Calculations with r2SCAN in GPAW 26.7.0 provided the densities of states near the Fermi level of 8 crystals of two elements, which are listed in the table below. The geometries had been optimized with PBEsol prior to the calculations reported here. The mean atomic mass in the table is not a calculated result but follows directly from the chemical formula.

| crystal | DOS within 0.2 eV of the Fermi level (states/eV per atom) | mean atomic mass (u) |
|---|---|---|
| AlGa (Cm) | 0.4 | 48.4 |
| ZnNi (P4/mmm) | 0.3 | 62.0 |
| Ba4Sr (I4/m) | 1.1 | 127.4 |
| Al3Ga2 (Immm) | 0.4 | 44.1 |
| CaGe2 (P6_3mc) | 0.1 | 61.8 |
| LaIn3 (Cu3Au type) | 0.5 | 120.8 |
| CuIr2 (P4/mmm) | 1.2 | 149.3 |
| Al3Cu2 (P-3m1) | 0.2 | 41.6 |

In general, a higher mean atomic mass goes with a higher density of states near the Fermi level, although the trend is not strict. The comparison of CaGe2 with Al3Ga2 departs from the trend: the mean atomic mass is 61.8 u for CaGe2 and 44.1 u for Al3Ga2, but the density of states near the Fermi level is 0.1 states/eV per atom and 0.4 states/eV per atom, so CaGe2 has the lower value. Of all entries, CuIr2 shows the highest density of states near the Fermi level and CaGe2 the lowest, with values of 1.2 states/eV per atom and 0.1 states/eV per atom.